Computed shear modulus and transverse speed of sound, crystals that contain niobium

The data set covers 14 crystals that contain niobium. Their shear modulus and transverse speed of sound are computed values, from PET-OMat-S calculations run in UPET.

```
crystal	shear modulus (GPa)	transverse speed of sound (km/s)
NbVIr2O8 (Pmmm)	84.8	3.2
NbNi4Sn (F-43m)	47.2	2.3
TaNb3C4 (C2/m)	161.6	4.2
TaNb3B4 (Pm-3m)	131.5	3.9
TaNb3 (Fm-3m)	10.8	1.0
ZrTi3NbN5 (I4mm)	136.3	4.7
Li2NbSbO6 (R-3)	92.0	4.3
Ta3NbSe8 (C2/m)	52.9	2.6
Ti2NbVCr2N6 (P3m1)	122.3	4.4
Ta3NbN4O4 (Cm)	67.7	3.0
TaNbCo4 (R-3m)	114.7	3.2
Ta3NbC4 (P4/mmm)	174.8	3.7
Hf2Nb3N5 (R-3m)	98.2	3.1
TaNb3Mo2 (P-3m1)	30.8	1.7
```

The values of shear modulus span from 10.8 GPa (TaNb3) up to 174.8 GPa (Ta3NbC4). Sorting the table by shear modulus shows that the transverse speed of sound is mostly higher where the shear modulus is higher, though not in every case. One counter-example is Ta3NbC4, whose shear modulus of 174.8 GPa is higher than the 122.3 GPa of Ti2NbVCr2N6. Even so, its transverse speed of sound is lower, at 3.7 km/s compared with 4.4 km/s.